# Maximum gap near the Fermi level, substitution energy, distance to the site's neighbours and change in volume per atom in point defects in crystals that contain zinc

For 12 point defects in crystals that contain zinc, the maximum gap near the Fermi level, substitution energy, distance to the site's neighbours and change in volume per atom given below were calculated with r2SCAN+D3(BJ)-ATM using the unnamed code.

```json
[
  {"crystal": "Zn2PN3", "crystal structure": "Cmc2_1", "defect": "As-doped, cell of 36 atoms", "max. gap near the Fermi level (eV)": 2.9, "substitution energy (eV)": 2.84, "mean distance to neighbours (Å)": 1.789, "change in volume (%)": 1.6},
  {"crystal": "ZnGeO3", "crystal structure": "Pnma", "defect": "In-doped, cell of 40 atoms", "max. gap near the Fermi level (eV)": 2.6, "substitution energy (eV)": 2.49, "mean distance to neighbours (Å)": 2.101, "change in volume (%)": 3.3},
  {"crystal": "ScZnInO4", "crystal structure": "R3m", "defect": "Al-doped, cell of 28 atoms", "max. gap near the Fermi level (eV)": 2.4, "substitution energy (eV)": -2.25, "mean distance to neighbours (Å)": 2.014, "change in volume (%)": -3.0},
  {"crystal": "Sr2ZnMoO6", "crystal structure": "I4/m", "defect": "Ta-doped, cell of 40 atoms", "max. gap near the Fermi level (eV)": 2.4, "substitution energy (eV)": -1.41, "mean distance to neighbours (Å)": 1.974, "change in volume (%)": 0.3},
  {"crystal": "ZnCu2SiS4", "crystal structure": "Pmn2_1", "defect": "Ga-doped, cell of 32 atoms", "max. gap near the Fermi level (eV)": 1.9, "substitution energy (eV)": 0.19, "mean distance to neighbours (Å)": 2.264, "change in volume (%)": 1.0},
  {"crystal": "MgZnO2", "crystal structure": "Pmc2_1", "defect": "Ag-doped, cell of 32 atoms", "max. gap near the Fermi level (eV)": 1.7, "substitution energy (eV)": 6.81, "mean distance to neighbours (Å)": 2.202, "change in volume (%)": 1.8},
  {"crystal": "Zn3Ga2Se6", "crystal structure": "R3", "defect": "B-doped, cell of 33 atoms", "max. gap near the Fermi level (eV)": 1.6, "substitution energy (eV)": 3.40, "mean distance to neighbours (Å)": 2.126, "change in volume (%)": -2.2},
  {"crystal": "ZnS", "crystal structure": "zinc blende", "defect": "Pt-doped, cell of 32 atoms", "max. gap near the Fermi level (eV)": 1.4, "substitution energy (eV)": 3.45, "mean distance to neighbours (Å)": 2.376, "change in volume (%)": 0.3},
  {"crystal": "InGaZnO4", "crystal structure": "R3m", "defect": "Re-doped, cell of 28 atoms", "max. gap near the Fermi level (eV)": 1.2, "substitution energy (eV)": 4.56, "mean distance to neighbours (Å)": 2.050, "change in volume (%)": 2.3},
  {"crystal": "ZnCu2SiSe4", "crystal structure": "I-4", "defect": "In-doped, cell of 32 atoms", "max. gap near the Fermi level (eV)": 0.8, "substitution energy (eV)": 1.71, "mean distance to neighbours (Å)": 2.694, "change in volume (%)": 2.8},
  {"crystal": "Zn5Cd2Se2S5", "crystal structure": "R3m", "defect": "Sb-doped, cell of 42 atoms", "max. gap near the Fermi level (eV)": 0.7, "substitution energy (eV)": 3.35, "mean distance to neighbours (Å)": 2.667, "change in volume (%)": 1.6},
  {"crystal": "Cu2ZnSnSe4", "crystal structure": "I-4", "defect": "Zr-doped, cell of 40 atoms", "max. gap near the Fermi level (eV)": 0.4, "substitution energy (eV)": -2.30, "mean distance to neighbours (Å)": 2.555, "change in volume (%)": 0.0}
]
```

The maximum gap near the Fermi level ranges from 0.4 eV for Zr-doped Cu2ZnSnSe4 to 2.9 eV for As-doped Zn2PN3. In most cases the maximum gap near the Fermi level is smaller where the distance to the site's neighbours is larger. The tendency does not hold for Ga-doped ZnCu2SiS4 and Re-doped InGaZnO4: the distance to the site's neighbours of Ga-doped ZnCu2SiS4 is larger (2.264 Å against 2.050 Å), while its maximum gap near the Fermi level is larger (1.9 eV against 1.2 eV). In-doped ZnCu2SiSe4 and Zr-doped Cu2ZnSnSe4 also depart from the tendency: In-doped ZnCu2SiSe4 has the larger distance to the site's neighbours (2.694 Å against 2.555 Å), yet its maximum gap near the Fermi level is larger (0.8 eV against 0.4 eV). The distance to the site's neighbours of Al-doped ScZnInO4 (2.014 Å) is close to that of Re-doped InGaZnO4 (2.050 Å), while the maximum gap near the Fermi level is 2.4 eV and 1.2 eV respectively. The mean maximum gap near the Fermi level is 0.9 eV for the 4 crystals that contain selenium and 2.1 eV for the remainder. The energies refer to neutral defects and to the exchange of atoms with the pure elements.